## Computed density of states near the Fermi level, mean nearest-neighbour distance, work function and surface energy: films with (001) faces

For this exercise we took 7 films with (001) faces and calculated their density of states near the Fermi level, mean nearest-neighbour distance, work function and surface energy with r2SCAN, using the unnamed code. The results are in the table.

```
crystal        crystal structure    film  DOS within 0.2 eV of the Fermi level (states/eV per atom)  mean nearest-neighbour distance (Å)  work function (eV)  surface energy (J/m²)
TiC(001)               rock salt   6.4 Å                                                      0.168                               2.1246                4.40                  1.831
AlAu2(001)                I4/mmm   4.4 Å                                                      0.395                               2.7460                4.68                  1.188
Al(001)                      fcc   8.1 Å                                                      0.429                               2.8243                4.46                  1.140
NiSi(001)                   Pnma   8.5 Å                                                      0.488                               2.2593                4.55                  2.107
Te(001)                    Pm-3m  12.8 Å                                                      0.521                               3.0998                4.85                  0.161
Co3Ni2Pt(001)           I4_1/amd  21.0 Å                                                      0.799                               2.4820                4.57                  2.563
Y(001)                       fcc  10.0 Å                                                      2.203                               3.4626                2.66                  0.990
```

Next we compared the surface energy with the mean nearest-neighbour distance. Crystals with a higher surface energy mostly had a smaller mean nearest-neighbour distance, though not in every case. Not all crystals followed this. Compared with TiC(001), Co3Ni2Pt(001) had a higher surface energy, 2.563 J/m² against 1.831 J/m², and still a larger mean nearest-neighbour distance, 2.4820 Å against 2.1246 Å. Looking down the mean nearest-neighbour distance column, we found the largest value for Y(001) (3.4626 Å) and the smallest for TiC(001) (2.1246 Å).